**Effective hole mass, minimum direct gap and mean nearest-neighbour distance of crystals of three elements**

For 9 crystals of three elements I computed the effective hole mass, minimum direct gap and mean nearest-neighbour distance with PBEsol. The calculations were carried out in SIESTA, and the table summarizes the results. Unlike the other columns, the mean atomic mass is not a result of the calculations but is fixed by the formula.

```
crystal    structure  hole mass (mₑ)  minimum direct gap (eV)  mean atomic mass (u)  mean nearest-neighbour distance (Å)
HgPbSe2         P3m1            0.53                      0.9                 141.4                               2.7367
K2PtI6        P4/mnc            0.57                      0.7                 115.0                               2.9060
Zn2PI           P3m1            0.24                      0.9                  72.2                               2.4107
GaBiO3      P6_3/mmc            1.26                      1.7                  65.3                               2.0308
Al5Sb2As3        R3m            0.21                      0.6                  60.3                               2.5159
LaNbS4        I4_1/a            0.93                      1.1                  60.0                               2.3997
HfTiS4           I-4            1.92                      1.9                  59.1                               2.2827
Ga3InN4         P3m1            0.37                      0.7                  47.5                               1.9732
ScAgO2          R-3m            0.65                      2.8                  46.2                               2.0787
```

- The mean atomic mass and the mean nearest-neighbour distance broadly go together in this table. A higher mean atomic mass usually comes with a larger mean nearest-neighbour distance.
- The trend breaks down for GaBiO3 relative to LaNbS4. Its mean atomic mass is higher, at 65.3 u against 60.0 u, but its mean nearest-neighbour distance is smaller, at 2.0308 Å against 2.3997 Å.
- I find the largest mean nearest-neighbour distance for K2PtI6 (2.9060 Å) and the smallest mean nearest-neighbour distance for Ga3InN4 (1.9732 Å).